The density and volume per atom below were calculated for 10 crystals of space group Pmc2_1 with PET-MAD-S 1.6, using UPET. The mean atomic mass follows from the formula alone and was not calculated.

| crystal | mean atomic mass (u) | density (g/cm³) | volume per atom (Å³) |
|---|---|---|---|
| FeNiB2 | 34 | 7.3 | 7.8 |
| Ni2SiGe | 55 | 7.2 | 12.6 |
| HfCo2MoSi2 | 75 | 9.4 | 13.2 |
| ZrPtSi2 | 86 | 8.6 | 16.5 |
| K2SrCdSb2 | 87 | 4.3 | 33.6 |
| NiPtSiGe | 89 | 10.4 | 14.2 |
| CdHgS2 | 94 | 6.1 | 25.8 |
| PtIrSi2 | 111 | 12.6 | 14.7 |
| Hg2SeS | 128 | 7.6 | 27.9 |
| Hg2TeSe | 152 | 7.7 | 32.6 |

Crystals with a higher mean atomic mass mostly have a larger volume per atom as well. PtIrSi2 and K2SrCdSb2 are an exception. With 111 u against 87 u, PtIrSi2 has the higher mean atomic mass, yet its volume per atom of 14.7 Å³ is smaller than the 33.6 Å³ of K2SrCdSb2.